## Calculated band gap and electron affinity for films with (010) faces

The band gap and electron affinity in this table come from PBEsol calculations in Quantum ESPRESSO 7.5 and cover 10 films with (010) faces.

```
crystal          crystal structure                     film  band gap (eV)  electron affinity (eV)
Zn5SeS4(010)                    Cm                    3.8 Å            2.8                    3.27
Mg4ZnO5(010)                  Immm                    4.2 Å            2.7                    2.39
CdPbO2(010)                 P2_1/m                    4.0 Å            2.3                    2.82
Li2PdO2(010)                  Immm                    3.8 Å            1.4                    2.40
ScAl2InN4(010)                   –  12 Å, Sc at the surface            1.3                    2.33
Ga3AsP2(010)                    Cm                   11.7 Å            0.9                    4.21
Ga2InP3(010)                  Imm2                   11.8 Å            0.8                    4.47
Al2In2AsN3(010)                 Cm                    8.8 Å            0.6                    4.45
YIn2N3(010)                   Immm                    7.2 Å            0.4                    3.72
Al2In2As3P(010)                 Cm                    6.2 Å            0.4                    4.85
```

The largest electron affinity in the table belongs to Al2In2As3P(010) (4.85 eV), the smallest to ScAl2InN4(010) (2.33 eV). On the whole, electron affinity falls as band gap rises in this table, with some exceptions. One case against the trend: for Zn5SeS4(010) the band gap is 2.8 eV and the electron affinity is 3.27 eV, for ScAl2InN4(010) the band gap is 1.3 eV and the electron affinity is 2.33 eV. The larger band gap here comes with the larger electron affinity. Averaged over the 3 crystals that contain phosphorus, the electron affinity is 4.51 eV, against 3.05 eV for the rest.